### Effective electron mass and effective hole mass of crystals that contain phosphorus

Below are 8 crystals that contain phosphorus. Their effective electron mass and effective hole mass were calculated with r2SCAN+rVV10. The program was VASP. The structures used here come from an earlier relaxation with PBEsol. The column with the mean atomic mass needs no calculation. The formula determines it.

| crystal | structure | mean atomic mass (u) | electron mass (mₑ) | hole mass (mₑ) |
|---|---|---|---|---|
| LuPO4 | I4_1/amd | 44.99 | 0.47 | 2.60 |
| CdGeP2 | I-42d | 61.75 | 0.10 | 0.19 |
| InP | zinc blende | 72.90 | 0.08 | 0.17 |
| Na3As2PBr2 | Fmm2 | 51.20 | 1.26 | 0.65 |
| SrLiP | P-62m | 41.84 | 0.38 | 0.33 |
| AuAsP2S7 | C2 | 50.75 | 0.48 | 0.79 |
| In4AsP3 | P3m1 | 78.39 | 0.06 | 0.17 |
| B4PN3 | Cm | 14.53 | 0.43 | 0.33 |

As a rule, a larger effective hole mass goes with a larger effective electron mass in this table. An exception is LuPO4. Its effective hole mass of 2.60 mₑ is larger than the 0.65 mₑ of Na3As2PBr2. Its effective electron mass of 0.47 mₑ is smaller than the 1.26 mₑ of Na3As2PBr2.